### Debye temperature and maximum zone-centre phonon frequency without LO shift across elemental crystals

I calculated the Debye temperature and maximum zone-centre phonon frequency without LO shift for 13 elemental crystals with MACE-MPA-0, using MACE, and put the results in the table below.

\begin{tabular}{lrr}
\hline
crystal & elastic Debye temperature (K) & max. phonon at Γ, no LO shift (cm⁻¹) \\
\hline
C (diamond) & 1951.34 & 1161 \\
Si (diamond) & 561.87 & 424 \\
Si (I4\_1/amd) & 516.62 & 256 \\
Os (hcp) & 496.28 & 171 \\
Ni (hcp) & 460.04 & 284 \\
Al (P6\_3/mmc) & 399.02 & 245 \\
Mg (hcp) & 381.54 & 222 \\
Sc (hcp) & 345.51 & 224 \\
Ge (diamond) & 331.71 & 274 \\
Ag (hcp) & 212.26 & 146 \\
Sn (P6\_3/mmc) & 172.06 & 164 \\
Sn (diamond) & 141.95 & 158 \\
Sn (hcp) & 90.61 & 80 \\
\hline
\end{tabular}

Broadly, the crystals with a higher maximum zone-centre phonon frequency without LO shift are the ones with a higher Debye temperature, though there are exceptions. It doesn't hold for Ge and Os. With 274 cm⁻¹ against 171 cm⁻¹, Ge has the higher maximum zone-centre phonon frequency without LO shift of the two, yet its Debye temperature (331.71 K) is lower than that of Os (496.28 K).